**Calculated minimum direct gap and mean nearest-neighbour distance of films that contain scandium**

For 10 films that contain scandium, we calculated the minimum direct gap and mean nearest-neighbour distance with PBE, using VASP 6.6.1, and the results are collected in the table below.

| crystal | crystal structure | film | minimum direct gap (eV) | mean nearest-neighbour distance (Å) |
|---|---|---|---|---|
| Sc2BiN3(010) | Immm | 9.6 Å | 1.72 | 2.19 |
| Cs2KScCl6(110) | Fm-3m | 11.7 Å | 3.71 | 2.79 |
| ScCuS2(11-20) | P3m1 | 5.6 Å | 1.10 | 2.32 |
| ScInCdO4(11-20) | R3m | 5.2 Å | 1.37 | 2.06 |
| YScN2(010) | C2/m | 5.0 Å | 0.38 | 2.17 |
| MgScGaO4(11-20) | R3m | 8.3 Å | 3.08 | 1.96 |
| ScAlN2(110) | P4/mmm | 6.4 Å | 1.16 | 2.08 |
| ScCuTe2(11-20) | P3m1 | 4.2 Å | 1.09 | 2.63 |
| Sc2GeTe2Se2(100) | Imm2 | 5.7 Å | 1.17 | 2.64 |
| Sc2InN3(10-10) | P-3m1 | 11.2 Å | 0.38 | 2.14 |

Sorting the crystals by minimum direct gap brings no visible order to their mean nearest-neighbour distance. The mean nearest-neighbour distance ranges from 1.96 Å for MgScGaO4(11-20) up to 2.79 Å for Cs2KScCl6(110). The minimum direct gap of ScAlN2(110) (1.16 eV) is close to that of Sc2GeTe2Se2(100) (1.17 eV), whereas their mean nearest-neighbour distance is clearly different (2.08 Å and 2.64 Å).